So we have 6 crystals with the cubic Laves structure. For each, the table shows the Debye temperature and density of states at the Fermi level, calculated with PBEsol. The code was VASP 6.6.1.

| crystal | elastic Debye temperature (K) | DOS at the Fermi level (states/eV per atom) |
|---|---|---|
| HfMo2 | 314.16 | 0.499 |
| HfW2 | 307.85 | 0.427 |
| HfCo2 | 401.50 | 1.434 |
| ZrCo2 | 467.41 | 1.274 |
| HfIr2 | 355.61 | 0.877 |
| HfNi2 | 380.24 | 0.636 |

The density of states at the Fermi level runs from 0.427 states/eV per atom for HfW2 up to 1.434 states/eV per atom for HfCo2. Now compare the Debye temperature with the density of states at the Fermi level. A higher Debye temperature mostly comes with a higher density of states at the Fermi level. The trend isn't perfect. Compare ZrCo2 with HfCo2. Debye temperature: 467.41 K and 401.50 K. Density of states at the Fermi level: 1.274 states/eV per atom and 1.434 states/eV per atom. So ZrCo2 has the higher Debye temperature, but its density of states at the Fermi level is lower.